This section reports calculated formation energy, mean nearest-neighbour distance, density of states near the Fermi level and bulk modulus for 9 crystals of two elements. All values were obtained with SCAN as implemented in VASP.

```
crystal   structure  formation energy (eV/atom)  mean nearest-neighbour distance (Å)  DOS within 0.2 eV of the Fermi level (states/eV per atom)  bulk modulus (GPa)
HfN       rock salt                     -1.9635                               2.2474                                                        0.3                 292
AlPd      CsCl type                     -1.0451                               2.6258                                                        0.3                 178
TaN       rock salt                     -0.8959                               2.1915                                                        0.4                 362
MgPd      CsCl type                     -0.7940                               2.7079                                                        0.4                 114
InSe      rock salt                     -0.4931                               2.9293                                                        0.5                  65
MgAu3    Cu3Au type                     -0.4776                               2.8702                                                        0.3                 136
CoSi2      fluorite                     -0.4234                               2.2949                                                        0.3                 196
GaAu3    Cu3Au type                     -0.0284                               2.8683                                                        0.3                 145
SiGe      NiAs type                      0.4470                               2.6090                                                        0.3                  83
```

The bulk modulus ranges from 65 GPa for InSe to 362 GPa for TaN. A higher bulk modulus mostly goes together with a smaller mean nearest-neighbour distance in this table.

The tendency does not hold for GaAu3 and SiGe: with 145 GPa the bulk modulus of GaAu3 is higher than the 83 GPa of SiGe, while the mean nearest-neighbour distance of GaAu3, 2.8683 Å, is larger than that of SiGe, 2.6090 Å. For the 3 crystals that have the rock-salt structure, the bulk modulus averages 240 GPa. The corresponding figure for the other crystals is 142 GPa.